### Table of band gap and mean nearest-neighbour distance for crystals that contain oxygen

The following 9 crystals that contain oxygen were calculated with PBE in VASP, and the table gives their band gap and mean nearest-neighbour distance. Mean atomic masses in the table are derived from the formulae, not from the calculations.

| crystal | structure | band gap (eV) | mean nearest-neighbour distance (Å) | mean atomic mass (u) |
|---|---|---|---|---|
| Zn2SeO | P3m1 | 0.000 | 2.1552 | 56 |
| Pb2Bi2O7 | Fd-3m | 0.000 | 2.2383 | 86 |
| In6IrSi2O8 | Fm-3m | 0.000 | 1.9932 | 63 |
| InBiTeO2 | I4mm | 0.000 | 2.4832 | 97 |
| CaBi2O4 | Imma | 1.727 | 2.3107 | 75 |
| RbLiTa2O6 | Pmm2 | 2.202 | 2.0320 | 55 |
| K3As5O9 | P31m | 3.022 | 1.9303 | 37 |
| Zr2HfGeO8 | I-42m | 4.090 | 1.9601 | 47 |
| Hf3GeO8 | C2 | 4.479 | 1.8619 | 61 |

A larger mean nearest-neighbour distance mostly goes with a smaller band gap in this set. A counterexample is CaBi2O4 against In6IrSi2O8: its mean nearest-neighbour distance is larger (2.3107 Å against 1.9932 Å), but its band gap of 1.727 eV is larger than the 0.000 eV of In6IrSi2O8. Of the crystals listed, InBiTeO2 has the largest mean nearest-neighbour distance, at 2.4832 Å, and Hf3GeO8 the smallest, at 1.8619 Å.